### Calculated minimum direct gaps of crystals that contain selenium

Below are 11 crystals that contain selenium with their minimum direct gaps, as calculated in PySCF with PBE0. The crystal structures had been relaxed with PBEsol before these calculations. The mean atomic mass in the table comes straight from the formula, not from the calculations.

```
crystal             mean atomic mass (u)  minimum direct gap (eV)
Zn4SeS3 (Pm)                          55                    3.523
CdHgSnSe4 (I-4)                      107                    1.793
Zn4TeSe3 (Pmm2)                       78                    2.418
Cd4TeSeS2 (P3m1)                      90                    1.310
Cd4SeS3 (Pm)                          78                    2.470
BaTiSe3 (P3m1)                        84                    1.982
TaCu3Se2S2 (Cmm2)                     74                    3.808
In2CdSe4 (P-42m)                      94                    2.471
SrSe (rock salt)                      83                    4.594
Cd2TeSe (P-4m2)                      108                    1.829
CdSe (zinc blende)                    96                    1.921
```

On the whole, the minimum direct gap and the mean atomic mass move in opposite directions: a larger minimum direct gap tends to come with a lower mean atomic mass. In2CdSe4 and Zn4TeSe3 do not follow this. The minimum direct gap of In2CdSe4 is larger (2.471 eV versus 2.418 eV), but its mean atomic mass of 94 u is higher than the 78 u of Zn4TeSe3. SrSe and Zn4SeS3 are a further case. With a minimum direct gap of 4.594 eV against 3.523 eV, SrSe has the larger minimum direct gap, and still its mean atomic mass is higher: 83 u for SrSe, 55 u for Zn4SeS3.